I used GPAW 26.7.0 with PBE to calculate the density and net spin moment per atom of 6 crystals that contain nitrogen, and the table lists the results.

| crystal | density (g/cm³) | net moment per atom (μB) |
|---|---|---|
| Ta2CrN3 (Immm) | 12.322 | 0.445 |
| Hf2CrN3 (P-3m1) | 11.603 | 0.330 |
| Mn3PdN (P-4m2) | 7.804 | 0.000 |
| TiNbVN3 (Imm2) | 6.617 | 0.101 |
| V2SiN (P4/mmm) | 5.036 | 0.116 |
| KCrCuN2 (P-4m2) | 3.905 | 0.399 |

In this table, the density and the net spin moment per atom show no clear relation to each other. Of the crystals in the table, Ta2CrN3 has the highest density (12.322 g/cm³) and KCrCuN2 the lowest (3.905 g/cm³).